## Calculated Fermi velocities for crystals that contain arsenic

PBEsol calculations in PySCF gave the Fermi velocities listed here for 9 crystals that contain arsenic. The mean atomic mass needed no calculation beyond the formula.

```
crystal     structure  mean atomic mass (u)  mean Fermi velocity (×10⁵ m/s)
HoAs        rock salt                119.93                             0.4
HfCoAs   half-Heusler                104.12                             1.3
BaAgAs          P-6m2                106.71                             2.1
BaAuAs          P-6m2                136.41                             2.8
GdAs        NiAs type                116.09                             5.4
AlBiAsP          Pmm2                 85.46                             5.7
AlAs        NiAs type                 50.95                             6.6
AlAs        rock salt                 50.95                             7.7
InAs        rock salt                 94.87                             8.8
```

In Fermi velocity, the table spanned 0.4 ×10⁵ m/s (HoAs) to 8.8 ×10⁵ m/s (InAs). On the whole, a higher mean atomic mass went with a lower Fermi velocity in this table. The comparison of BaAuAs with HfCoAs ran the other way. With 136.41 u against 104.12 u, BaAuAs had the higher mean atomic mass, yet its Fermi velocity of 2.8 ×10⁵ m/s was higher than the 1.3 ×10⁵ m/s of HfCoAs. Likewise, InAs had a higher mean atomic mass than AlAs (NiAs type) (94.87 u against 50.95 u), while the Fermi velocity of InAs (8.8 ×10⁵ m/s) was higher than that of AlAs (NiAs type) (6.6 ×10⁵ m/s). The 3 crystals that contain aluminium had a mean Fermi velocity of 6.7 ×10⁵ m/s, the others one of 3.5 ×10⁵ m/s.